Listed here are the ionisation energy, electron affinity and band gap of 11 films with (100) faces that contain oxygen, each value calculated with PW91 in SIESTA 5.4.2. I had relaxed the crystal structures with PBEsol before these calculations.

| crystal | crystal structure | film | ionisation energy (eV) | electron affinity (eV) | band gap (eV) |
|---|---|---|---|---|---|
| Sr2ZrHfO6(100) | I4/m | 11.5 Å | 5.68 | 1.8 | 3.87 |
| HfO2(100) | – | 7 Å, O at the surface | 5.70 | 2.0 | 3.73 |
| SrZrO3(100) | Pnma | 8.7 Å | 5.58 | 2.0 | 3.56 |
| YAlO3(100) | Pnma | 5.3 Å | 5.73 | 2.3 | 3.40 |
| ZrO2(100) | P4_2/nmc | 5.4 Å | 4.62 | 2.1 | 2.57 |
| MgZnO2(100) | Pmn2_1 | 8.2 Å | 5.68 | 3.4 | 2.33 |
| Ga2O3(100) | C2/m | 17.9 Å | 7.05 | 4.9 | 2.18 |
| LaTaSi2O8(100) | I-4m2 | 3.4 Å | 6.56 | 4.9 | 1.66 |
| HfSnO4(100) | Cmmm | 10.2 Å | 7.28 | 6.2 | 1.10 |
| VSnO4(100) | Cmmm | 6.5 Å | 6.64 | 6.1 | 0.49 |
| K4IrO4(100) | I4/m | 15.6 Å | 1.10 | 0.9 | 0.22 |

In most pairs of crystals, the one with the larger electron affinity also has the higher ionisation energy. The tendency does not hold for ZrO2(100) and Sr2ZrHfO6(100). The electron affinity of ZrO2(100) is larger (2.1 eV against 1.8 eV), but its ionisation energy (4.62 eV) is lower than that of Sr2ZrHfO6(100) (5.68 eV). No crystal here has an ionisation energy above that of HfSnO4(100) (7.28 eV) or below that of K4IrO4(100) (1.10 eV).